## The mean nearest-neighbour distance and Fermi velocity of crystals of two elements

Below are calculated values for 9 crystals of two elements. The table gives the mean nearest-neighbour distance and Fermi velocity, computed with PBEsol+SOC in the unnamed code. The formula alone gives the mean atomic mass. No calculation was needed for it.

| crystal | mean nearest-neighbour distance (Å) | mean atomic mass (u) | mean Fermi velocity (×10⁵ m/s) |
|---|---|---|---|
| HgTe (rock salt) | 2.9961 | 164.1 | 8.26 |
| Au3Bi (Fm-3m) | 2.9572 | 200.0 | 7.63 |
| AuSn (NiAs type) | 2.8035 | 157.8 | 10.93 |
| TlBi (CsCl type) | 3.3959 | 206.7 | 8.37 |
| SiGe (I-4m2) | 2.5524 | 50.4 | 13.21 |
| GeSn (I-4m2) | 2.8218 | 95.7 | 12.34 |
| TaAl3 (I4/mmm) | 2.7074 | 65.5 | 3.09 |
| InGe (I-4m2) | 2.8208 | 93.7 | 10.52 |
| PtGe (I-4m2) | 2.5502 | 133.9 | 7.22 |

- TlBi has the largest mean nearest-neighbour distance in the table, 3.3959 Å. PtGe has the smallest, 2.5502 Å.
- Crystals with a higher mean atomic mass mostly have a larger mean nearest-neighbour distance as well.
- AuSn and GeSn break the tendency. With 157.8 u, AuSn has a higher mean atomic mass than GeSn, which has 95.7 u. Yet the mean nearest-neighbour distance of AuSn, 2.8035 Å, is smaller than that of GeSn, 2.8218 Å.